Using PET-OMAD-S in UPET, we calculated the shear modulus, Debye temperature and density of 8 crystals that contain aluminium, and the results are collected in the table below.

| crystal | shear modulus (GPa) | elastic Debye temperature (K) | density (g/cm³) |
|---|---|---|---|
| SrAl2Bi2 (P6_3/mmc) | 23.3 | 208 | 5.9 |
| AlWAsC (P3m1) | 24.3 | 238 | 7.7 |
| AlGa2InS6 (R3) | 32.0 | 348 | 4.2 |
| AlGaAsP (Pm) | 39.8 | 380 | 3.9 |
| AlNiCu2 (P2/m) | 55.2 | 398 | 7.6 |
| AlRu4Ge3 (Im-3m) | 92.1 | 424 | 10.1 |
| AlB4As5 (Imm2) | 81.7 | 545 | 4.9 |
| Al3P2N (Cmc2_1) | 53.1 | 585 | 2.7 |

The shear modulus spans the range from 23.3 GPa for SrAl2Bi2 to 92.1 GPa for AlRu4Ge3. The Debye temperature and the shear modulus move together for most of these crystals, a higher Debye temperature generally coming with a higher shear modulus. The comparison of Al3P2N with AlRu4Ge3 goes against the trend. With 585 K to 424 K, Al3P2N has the higher Debye temperature, but with 53.1 GPa to 92.1 GPa, its shear modulus is the lower of the two.